Minimum direct gaps of crystals of two elements

With HISS in the unnamed plane-wave code, the minimum direct gaps were calculated for 10 crystals of two elements. The results are listed in the table. The crystal structures were relaxed beforehand with r2SCAN+rVV10. This is a different method. The mean atomic mass was not calculated here. It is given by the chemical formula alone.

```
crystal  structure  mean atomic mass (u)  minimum direct gap (eV)
PbSe        P4/nmm                 143.1                      1.2
PbO         P4/nmm                 111.6                      3.7
PbO         P6_3mc                 111.6                      3.2
Te2C          Pa-3                  89.1                      2.0
SnO         Pmn2_1                  67.4                      3.1
Se2C          Pa-3                  56.7                      3.5
MoO3        P2_1/m                  36.0                      4.9
NiO2     CdI2 type                  30.2                      3.3
CS2         rutile                  25.4                      4.2
CS2           Pa-3                  25.4                      4.5
```

In most cases, a higher mean atomic mass goes with a smaller minimum direct gap. Exceptions may occur. Against this tendency, the minimum direct gap of PbO (P4/nmm) (3.7 eV) is larger than that of SnO (3.1 eV), although PbO (P4/nmm) has a higher mean atomic mass (111.6 u against 67.4 u). A further exception is given by MoO3 and CS2 (rutile). The mean atomic mass of MoO3 is higher, 36.0 u compared with 25.4 u. Its minimum direct gap, however, is larger: 4.9 eV for MoO3, 4.2 eV for CS2 (rutile).